A table of band gap on the k-point mesh and maximum atomic spin moment for crystals of four elements

For 15 crystals of four elements, the band gap on the k-point mesh and maximum atomic spin moment given below were calculated with PBE+U in VASP. A gap below 0.1 eV counts as zero.

```
crystal,gap on the k-point mesh (eV),max. spin moment of an atom (μB)
K2NiP2O7 (P2_12_12),4.0,1.81
RbVNiO4 (Pnma),3.1,1.77
Ba2CoB2O6 (C2/m),2.9,2.74
Li3Ni2SbO6 (C2/m),2.8,1.77
FeCoTe3O8 (C2),2.6,3.74
Cs3RbFe2O5 (C2/c),2.6,4.11
NaVSiO5 (C2/c),1.6,0.00
K4V2NiO6 (C2/m),1.3,1.73
MnBi2O2F5 (P-1),1.2,3.87
GdInSe2O (P4/nmm),0.7,6.85
K3FeCuO4 (Cmcm),0.4,2.99
Rb4CoCu3F12 (Amm2),0.0,2.76
Ba4NbNiO8 (Cmmm),0.0,1.49
VTl2SiO5 (P4/nmm),0.0,1.04
FeNi2ReO6 (R3),0.0,4.16
```

- The maximum atomic spin moment and the band gap on the k-point mesh show no clear relation in this table.
- Averaged over the 4 crystals that contain vanadium, the maximum atomic spin moment is 1.14 μB, against 3.30 μB for the rest.
- Ba2CoB2O6 and Rb4CoCu3F12 have nearly the same maximum atomic spin moment, 2.74 μB and 2.76 μB, but clearly different values of band gap on the k-point mesh, 2.9 eV and 0.0 eV.